Crystals of space group Cc and their band gaps

The band gaps of 10 crystals of space group Cc follow. They were calculated with GPAW 26.7.0, using LDA. The atomic positions and cells were relaxed with PBEsol before this step. The mass column needs no calculation. The formula fixes it.

```
crystal      band gap (eV)  mean atomic mass (u)
Si2GeN4               3.43                 26.40
BaGa2O4               2.96                 48.68
Al2S3                 2.70                 30.03
HfSi2N4               1.85                 41.53
AlGaInN3              1.76                 42.26
Ga2S3                 1.68                 47.13
MgAg2GeTeS3           0.61                 67.06
BiSbS3                0.44                 85.38
BiSbSe3               0.22                113.53
BiSbTe3               0.00                142.71
```

The mean atomic mass and the band gap tend to move in opposite directions. A higher mean atomic mass usually comes with a smaller band gap. Compare BaGa2O4 and HfSi2N4. The mean atomic mass of BaGa2O4 is higher: 48.68 u against 41.53 u. But its band gap is larger: 2.96 eV against 1.85 eV. The largest band gap belongs to Si2GeN4, at 3.43 eV. The smallest band gap belongs to BiSbTe3, at 0.00 eV.